## Density, volume per atom and formation energy of crystals that contain mercury

Below are 9 crystals that contain mercury. Their density, volume per atom and formation energy were calculated using PBEsol as implemented in GPAW. The mean atomic mass follows from the formula alone and needs no calculation.

\begin{tabular}{lrrrr}
\hline
crystal & density (g/cm³) & mean atomic mass (u) & volume per atom (Å³) & formation energy (eV/atom) \\
\hline
Hg3Bi (Fm-3m) & 13.4 & 203 & 25.075 & 0.06 \\
CrHg2Ge2 (Imm2) & 9.3 & 120 & 21.262 & 0.37 \\
Zn2InHg (F-43m) & 9.3 & 112 & 19.844 & 0.18 \\
HgSnBi2 (R3m) & 8.1 & 184 & 37.580 & 0.13 \\
Sr2HgBi2 (Ibam) & 7.6 & 159 & 34.781 & -0.70 \\
Hg2P3 (C2/m) & 7.2 & 99 & 22.749 & 0.08 \\
ZnCd2Hg3Te6 (P1) & 6.9 & 138 & 33.066 & -0.27 \\
Cd2HgSeS2 (Imm2) & 6.0 & 95 & 26.010 & -0.48 \\
Cs2HgCl4 (P2\_1) & 4.1 & 87 & 35.443 & -1.51 \\
\hline
\end{tabular}

The formation energy generally follows the density: where one is higher, the other is usually higher. Not every pair fits. Hg3Bi has a density of 13.4 g/cm³ and HgSnBi2 one of 8.1 g/cm³, yet the formation energy of Hg3Bi (0.06 eV/atom) is lower than that of HgSnBi2 (0.13 eV/atom). Sr2HgBi2 and ZnCd2Hg3Te6 are a further exception: Sr2HgBi2 has the higher density (7.6 g/cm³ against 6.9 g/cm³), yet its formation energy is lower (-0.70 eV/atom against -0.27 eV/atom). The mean density is 9.7 g/cm³ for the 3 crystals that contain bismuth and 7.1 g/cm³ for the others.